**Results for point defects in crystals that contain oxygen: maximum atomic spin moment and maximum gap near the Fermi level**

Scope: 9 point defects in crystals that contain oxygen. Quantities: maximum atomic spin moment and maximum gap near the Fermi level. All were calculated with MGGAC in VASP. The input structures had already been relaxed using r2SCAN.

```json
[
  {"crystal": "AlAgO2", "crystal structure": "Pna2_1", "defect": "Zn-doped, cell of 32 atoms", "max. spin moment of an atom (μB)": 0.1, "max. gap near the Fermi level (eV)": 1.131},
  {"crystal": "LiTaO3", "crystal structure": "R3c", "defect": "Pb-doped, cell of 40 atoms", "max. spin moment of an atom (μB)": 0.1, "max. gap near the Fermi level (eV)": 3.520},
  {"crystal": "PbTiO3", "crystal structure": "P4mm", "defect": "Te-doped, cell of 40 atoms", "max. spin moment of an atom (μB)": 0.3, "max. gap near the Fermi level (eV)": 2.086},
  {"crystal": "Ba3Nb2O8", "crystal structure": "R-3m", "defect": "Ge-doped, cell of 26 atoms", "max. spin moment of an atom (μB)": 0.3, "max. gap near the Fermi level (eV)": 5.383},
  {"crystal": "MgO", "crystal structure": "rock salt", "defect": "Ga-doped, cell of 32 atoms", "max. spin moment of an atom (μB)": 0.4, "max. gap near the Fermi level (eV)": 4.202},
  {"crystal": "TaGa2SbO8", "crystal structure": "Cmmm", "defect": "Ga vacancy, cell of 23 atoms", "max. spin moment of an atom (μB)": 0.7, "max. gap near the Fermi level (eV)": 1.266},
  {"crystal": "CaV2O6", "crystal structure": "C2/m", "defect": "Sn-doped, cell of 27 atoms", "max. spin moment of an atom (μB)": 0.8, "max. gap near the Fermi level (eV)": 1.633},
  {"crystal": "Ta2O5", "crystal structure": "Cmmm", "defect": "25% Mo", "max. spin moment of an atom (μB)": 0.9, "max. gap near the Fermi level (eV)": 1.062},
  {"crystal": "SrTiO3", "crystal structure": "cubic perovskite", "defect": "Mn-doped, cell of 40 atoms", "max. spin moment of an atom (μB)": 2.7, "max. gap near the Fermi level (eV)": 2.099}
]
```

In this table the maximum gap near the Fermi level and the maximum atomic spin moment show no clear relation.